# The density of states near the Fermi level, formation energy and lattice parameter a of crystals of space group Immm that contain nitrogen

For 14 crystals of space group Immm that contain nitrogen, the density of states near the Fermi level, formation energy and lattice parameter a were calculated with PBEsol, using VASP. The table collects the results. Mean atomic masses are given by the formula of each crystal and are not results of the calculations.

| crystal | DOS within 0.2 eV of the Fermi level (states/eV per atom) | mean atomic mass (u) | formation energy (eV/atom) | a (Å) |
|---|---|---|---|---|
| YSc2B2N5 | 0.2 | 27.0 | -0.49 | 2.8649 |
| Ti4CrN5 | 0.4 | 31.3 | -1.68 | 2.9667 |
| Ti4NbN5 | 0.4 | 35.4 | -1.81 | 2.9971 |
| Nb3V2CN4 | 0.5 | 44.9 | -1.08 | 3.0125 |
| ZrTi4N5 | 0.4 | 35.3 | -1.91 | 3.0242 |
| Ti2NbCN2 | 0.4 | 38.1 | -1.45 | 3.0291 |
| HfMo2N3 | 0.5 | 68.7 | -0.89 | 3.0472 |
| HfTi2CN2 | 0.3 | 52.4 | -1.63 | 3.0662 |
| Zr3V2N5 | 0.6 | 44.6 | -1.55 | 3.1083 |
| ZrHf2Nb2N5 | 0.4 | 70.4 | -1.68 | 3.1486 |
| Hf3AlN2 | 0.3 | 98.4 | -0.98 | 3.1618 |
| Zr4TiN5 | 0.3 | 48.3 | -1.93 | 3.1783 |
| Zr2NbN3 | 0.4 | 52.9 | -1.72 | 3.1807 |
| Zr4NbN5 | 0.4 | 52.8 | -1.82 | 3.1942 |

The largest lattice parameter a belongs to Zr4NbN5 (3.1942 Å), the smallest lattice parameter a to YSc2B2N5 (2.8649 Å). Crystals with a larger lattice parameter a mostly have a higher mean atomic mass as well. Compare Zr4TiN5 with HfMo2N3: a larger lattice parameter a for Zr4TiN5 (3.1783 Å against 3.0472 Å) comes with a lower mean atomic mass (48.3 u against 68.7 u). A mean lattice parameter a of 3.1391 Å holds for the 6 crystals that contain zirconium, against 3.0182 Å for the rest.